### Computed maximum zone-centre phonon frequency without LO shift and mean nearest-neighbour distance of crystals of space group P4/mmm

The table below lists maximum zone-centre phonon frequency without LO shift and mean nearest-neighbour distance for 10 crystals of space group P4/mmm, all calculated with AM05 in VASP.

```
crystal,"max. phonon at Γ, no LO shift (cm⁻¹)",mean nearest-neighbour distance (Å)
GaH2F,1714.00,1.7760
Sr2TiPbO6,784.85,2.1491
Y2Sc2O,421.63,2.4978
TiRu2Mo,284.89,2.6146
AuPd,195.88,2.8040
In2Pd,174.86,2.8046
AgAu,164.50,2.8515
ScTa,139.74,2.8525
MgIn,201.62,3.1446
SrMgTe2,164.23,3.1729
```

Of all entries, SrMgTe2 has the largest mean nearest-neighbour distance, at 3.1729 Å, and GaH2F the smallest, at 1.7760 Å. If you compare crystals two at a time, the one with the higher maximum zone-centre phonon frequency without LO shift mostly has the smaller mean nearest-neighbour distance. The tendency does not hold for MgIn compared with In2Pd. Although the maximum zone-centre phonon frequency without LO shift of MgIn is higher, at 201.62 cm⁻¹ against 174.86 cm⁻¹, its mean nearest-neighbour distance of 3.1446 Å is larger than the 2.8046 Å of In2Pd.